This table holds the calculated formation energy and elastic constant C44 of 13 crystals that contain silver. The calculations were done in VASP 6.6.1 at the PBEsol level.

| crystal | structure | formation energy (eV/atom) | C44 (GPa) |
|---|---|---|---|
| YAgO2 | P6_3/mmc | -2.35 | 10.0 |
| TlAgGeF6 | F-43m | -2.01 | 4.2 |
| AlAgO2 | I-42d | -1.92 | 8.2 |
| Cs2InAgBr6 | Fm-3m | -1.29 | 9.8 |
| NaAgBrCl | R3m | -1.07 | 10.9 |
| NaAg2IBr2 | P3m1 | -0.74 | 12.2 |
| AgBiTeO | P4/nmm | -0.62 | 35.2 |
| AgI | rock salt | -0.30 | 10.9 |
| LiMgAgSn | F-43m | -0.30 | 46.9 |
| ScAg4 | I4/m | -0.23 | 69.8 |
| Li3Ag | P6_3/mmc | -0.12 | 13.5 |
| AlCu2Ag | F-43m | -0.08 | 81.3 |
| ZnAg | Fd-3m | 0.00 | 49.5 |

On the whole, a higher elastic constant C44 tends to come with a higher formation energy. An exception: YAgO2 has an elastic constant C44 of 10.0 GPa and AlAgO2 one of 8.2 GPa, so the elastic constant C44 of YAgO2 is higher. Even so, the formation energy of YAgO2 (-2.35 eV/atom) is lower than that of AlAgO2 (-1.92 eV/atom). Looking at the formation energy column, the values range from -2.35 eV/atom for YAgO2 up to 0.00 eV/atom for ZnAg. A calculation of this kind doesn't tell us whether a crystal can be made. Some of the crystals listed here exist only on paper.